## Calculated density of states near the Fermi level and work function of single layers

The calculations used LDA as implemented in GPAW with local orbitals. They were carried out for 6 single layers. The table gives the resulting density of states near the Fermi level and work function. The crystal structures had been relaxed with PBE before these calculations.

| crystal | DOS within 0.2 eV of the Fermi level (states/eV per atom) | work function (eV) |
|---|---|---|
| NbMoS4 | 0.482 | 6.314 |
| ReWS4 | 0.546 | 4.542 |
| Zr2VSe2S4 | 0.507 | 5.964 |
| TiReS4 | 0.304 | 6.097 |
| TaMoS4 | 0.441 | 6.256 |
| ReMoS4 | 0.565 | 4.743 |

Crystals with a larger work function mostly have a lower density of states near the Fermi level. An exception appears with NbMoS4 and TiReS4. With 6.314 eV, NbMoS4 has the larger work function, while TiReS4 has 6.097 eV. The density of states near the Fermi level of NbMoS4, 0.482 states/eV per atom, is higher than the 0.304 states/eV per atom of TiReS4. No crystal in the table exceeds the density of states near the Fermi level of ReMoS4, which is 0.565 states/eV per atom. None falls below that of TiReS4, which is 0.304 states/eV per atom.